Using the unnamed code, I obtained the density of states near the Fermi level and volume per atom of 8 crystals of space group F-43m at the HSE12 level. These calculated values are listed in the table. The mean atomic mass follows from the formula and does not depend on the calculations.

| crystal | DOS within 0.2 eV of the Fermi level (states/eV per atom) | volume per atom (Å³) | mean atomic mass (u) |
|---|---|---|---|
| TiCu4Ru | 0.567 | 12.625 | 67 |
| TiCu4Ag | 0.423 | 13.461 | 68 |
| TiCu4Ir | 0.616 | 12.568 | 82 |
| TiCu4Pt | 0.220 | 12.786 | 83 |
| Fe2PtSi | 0.127 | 12.854 | 84 |
| GaFe2Pt | 0.479 | 13.599 | 94 |
| Fe2PtSn | 0.294 | 15.233 | 106 |
| Fe2PtPb | 0.295 | 16.143 | 128 |

Of the crystals in the table, Fe2PtPb has the largest volume per atom, 16.143 Å³, and TiCu4Ir has the smallest, 12.568 Å³. The mean atomic mass and the volume per atom broadly go together in this table. A higher mean atomic mass usually comes with a larger volume per atom. I find a departure from this tendency in TiCu4Pt and TiCu4Ag. The mean atomic mass is 83 u for TiCu4Pt and 68 u for TiCu4Ag, so it is higher for TiCu4Pt, yet the volume per atom of TiCu4Pt, 12.786 Å³, is smaller than the 13.461 Å³ of TiCu4Ag.